## Computed elastic constant C33 and shear modulus across crystals that contain germanium

What follows is a table of elastic constant C33 and shear modulus for 10 crystals that contain germanium, computed with GFN1-xTB in tblite.

```
crystal          C33 (GPa)  shear modulus (GPa)
Ge5Sn7 (P3m1)        104.5                 13.1
Ge3Sn4Pb (P3m1)      101.7                 16.2
SiGeSn3 (R3m)         97.0                 18.7
Si6GePb (P3m1)       125.2                 26.0
SiGe4Sn (P3m1)       123.9                 28.3
Si6GeSn3 (R3m)       135.0                 28.5
Ge3C (P-3m1)         203.7                 30.4
SiGe11 (P3m1)        131.4                 33.7
Si5Ge7 (P3)          147.1                 37.0
Si4GeSnN8 (R3m)      449.6                162.4
```

Crystals with a higher shear modulus mostly have a higher elastic constant C33 as well, though not in every case. Not every crystal follows the trend. For SiGeSn3 the shear modulus is 18.7 GPa, higher than the 13.1 GPa of Ge5Sn7, and still its elastic constant C33 (97.0 GPa) is lower than that of Ge5Sn7 (104.5 GPa). For SiGeSn3 the elastic constant C33 is 97.0 GPa, the lowest in the set, whereas Si4GeSnN8 reaches 449.6 GPa, the highest.